Band gap, density and volume per atom computed for a set of crystals that contain sulfur

For this entry we calculated the band gap, density and volume per atom of 8 crystals that contain sulfur, using LDA as implemented in Quantum ESPRESSO.

```
crystal            band gap (eV)  density (g/cm³)  volume per atom (Å³)
Pt2Se3S (P3m1)               0.0              9.9                18.466
ReWSeS3 (P3m1)               0.0              8.7                17.357
SnSO (P2_13)                 0.2              6.0                15.275
BaSeS (Cc)                   0.9              4.7                29.275
In2CdS4 (I-4)                1.3              4.7                23.983
Ba2LaSbS6 (Fm-3m)            0.2              4.5                26.579
AlAgS2 (I-42d)               1.8              4.1                20.062
BaS2 (C2/c)                  1.4              4.1                27.498
```

If we take only the 3 crystals that contain selenium, the density averages 7.8 g/cm³. Over the remaining crystals it averages 4.7 g/cm³. Where the band gap is larger, the density is usually lower. An exception to watch for is BaSeS. Its band gap of 0.9 eV is above the 0.2 eV of Ba2LaSbS6, and still its density (4.7 g/cm³) is higher than that of Ba2LaSbS6 (4.5 g/cm³).